Calculated values of the elastic constant C44, elastic constant C11 and density are presented for 7 crystals of two elements. The calculations were carried out with the unnamed plane-wave code at the PBE level.

| crystal | structure | C44 (GPa) | C11 (GPa) | density (g/cm³) |
|---|---|---|---|---|
| Na2S | P6_3/mmc | 18.07 | 49 | 2.075 |
| SiGe7 | P3m1 | 39.35 | 127 | 4.770 |
| ScSb | rock salt | 22.79 | 152 | 5.426 |
| ZnO | zinc blende | 64.92 | 156 | 5.488 |
| FeCo | CsCl type | 134.43 | 267 | 8.275 |
| Co2Si | antifluorite | 33.09 | 280 | 6.614 |
| ZrO2 | I4_1/amd | 21.96 | 308 | 4.681 |

The highest density in the table belongs to FeCo (8.275 g/cm³), and the lowest to Na2S (2.075 g/cm³). On the whole, the data show a positive tendency, with a higher density mostly found alongside a higher elastic constant C44. Comparing SiGe7 with ScSb illustrates a departure from the trend. With an elastic constant C44 of 39.35 GPa against 22.79 GPa, SiGe7 might be expected to follow the pattern, yet its density of 4.770 g/cm³ is lower than the 5.426 g/cm³ found for ScSb.

With PBE, volumes are typically overestimated by a small margin, leading to slightly low densities.